### Minimum direct gap, effective electron mass and effective hole mass calculated for crystals that contain magnesium

The table below lists the minimum direct gap, effective electron mass and effective hole mass of 11 crystals that contain magnesium. All values were calculated with LDA in VASP 6.6.1. The crystal structures had been relaxed with PBE before these calculations were run.

```
crystal	minimum direct gap (eV)	electron mass (mₑ)	hole mass (mₑ)
MgZnSe2 (P6_3mc)	1.35	0.11	0.31
MgSiO3 (R3c)	4.98	0.43	1.80
MgHfO3 (Cmce)	3.27	0.54	1.44
Na4MgTe2Cl2 (I4/mmm)	1.25	0.33	0.53
Li2MgSi2O6 (R-3)	3.70	0.44	2.65
MgPbSeS (R3m)	2.01	0.37	1.00
MgBe3O4 (P3m1)	4.58	0.68	1.68
MgWO4 (I4_1/amd)	4.40	1.74	3.14
MgHfAl2O6 (R32)	3.57	0.48	0.79
Mg2SiSnN4 (I-4)	2.31	0.26	1.07
MgAlInO4 (R3m)	2.60	0.30	2.57
```

At the upper end of the minimum direct gap values is MgSiO3, with 4.98 eV. At the lower end is Na4MgTe2Cl2, with 1.25 eV. The effective hole mass and the minimum direct gap mostly move in the same direction. A crystal with a larger effective hole mass usually also has a larger minimum direct gap. One exception: Li2MgSi2O6 has a larger effective hole mass than MgSiO3 (2.65 mₑ against 1.80 mₑ), while the minimum direct gap of Li2MgSi2O6 is smaller (3.70 eV against 4.98 eV). Of the crystals in the table, 7 contain oxygen. Their mean minimum direct gap is 3.87 eV, while the remaining crystals average 1.73 eV.